This table holds calculated surface energy and mean nearest-neighbour distance for 10 films that contain manganese. The method was CHGNet 0.3.0, and the program was the chgnet package.

| crystal | crystal structure | film | surface energy (J/m²) | mean nearest-neighbour distance (Å) |
|---|---|---|---|---|
| MnCoSi(100) | Pnma | 8.6 Å | 1.3 | 2.2975 |
| NbMnP(010) | Pnma | 3.6 Å | 1.3 | 2.3531 |
| Mn2SiGe(100) | P2_1 | 9.2 Å | 0.8 | 2.3858 |
| MnCuAs(010) | Pnma | 3.7 Å | 0.6 | 2.4648 |
| MnInNi2(110) | Heusler | 8.4 Å | 0.8 | 2.4884 |
| MnNi2Sn(110) | Heusler | 8.4 Å | 0.7 | 2.5068 |
| Na2MnCl4(010) | Pbam | 17.6 Å | 0.2 | 2.5920 |
| MnGa(110) | P4/mmm | 15.3 Å | 0.8 | 2.6321 |
| MnPdTe2(10-10) | P-3m1 | 10.7 Å | 0.1 | 2.7769 |
| CaMnSn(100) | P4/nmm | 8.9 Å | 0.6 | 2.8745 |

A larger mean nearest-neighbour distance tends to go with a lower surface energy, with some exceptions. An exception is MnGa(110). Its mean nearest-neighbour distance, 2.6321 Å, is larger than that of MnCuAs(010), 2.4648 Å, but its surface energy, 0.8 J/m², is higher than the 0.6 J/m² of MnCuAs(010).